Table of electron affinity, band gap and ionisation energy for films that contain tellurium

Using VASP with PBE, the electron affinity, band gap and ionisation energy were calculated for 15 films that contain tellurium. The table shows the results.

```
crystal            crystal structure    film  electron affinity (eV)  band gap (eV)  ionisation energy (eV)
PdTe2(001)                      Pa-3   6.7 Å                   4.695           0.18                     4.9
Pb3TeSe2(100)                   Immm   8.9 Å                   3.778           0.82                     4.6
AgInTe2(110)                   I-42d   9.3 Å                   4.181           0.98                     5.2
Ge2SnTe2Se(11-20)               P3m1   6.3 Å                   4.236           0.61                     4.8
ScCuTe2(11-20)                  P3m1   6.4 Å                   4.378           0.50                     4.9
Mg4TeSe3(11-20)                  R3m   4.3 Å                   3.247           2.89                     6.1
Cd2HgTe2Se(010)                 Imm2   4.6 Å                   3.830           1.49                     5.3
BeCdTeSe(11-20)                 P3m1   8.3 Å                   3.801           1.83                     5.6
TeSe(100)                         C2  22.0 Å                   4.616           0.65                     5.3
Sb2Te2Se(010)                     Pm  14.7 Å                   4.519           0.37                     4.9
Zn3TeSeS(010)                     Cm   4.1 Å                   3.240           2.53                     5.8
CdPbTeSe(11-20)                  R3m   4.4 Å                   3.221           2.01                     5.2
TiSnAs2Te2(100)                 Imm2   3.6 Å                   4.272           0.63                     4.9
HgTe(10-10)                   P3_221   9.6 Å                   4.099           0.73                     4.8
Mg3TeSeS(11-20)                 P3m1   4.3 Å                   3.157           2.98                     6.1
```

The band gap ranges from 0.18 eV for PdTe2(001) to 2.98 eV for Mg3TeSeS(11-20). On the whole, the band gap is smaller where the electron affinity is larger. Mg4TeSe3(11-20) goes against this tendency. Its electron affinity is larger than that of CdPbTeSe(11-20) (3.247 eV against 3.221 eV), yet its band gap, 2.89 eV, is larger than the 2.01 eV of CdPbTeSe(11-20). Grouping the crystals helps here: the 10 that contain selenium have a mean band gap of 1.62 eV, the rest a mean of 0.60 eV.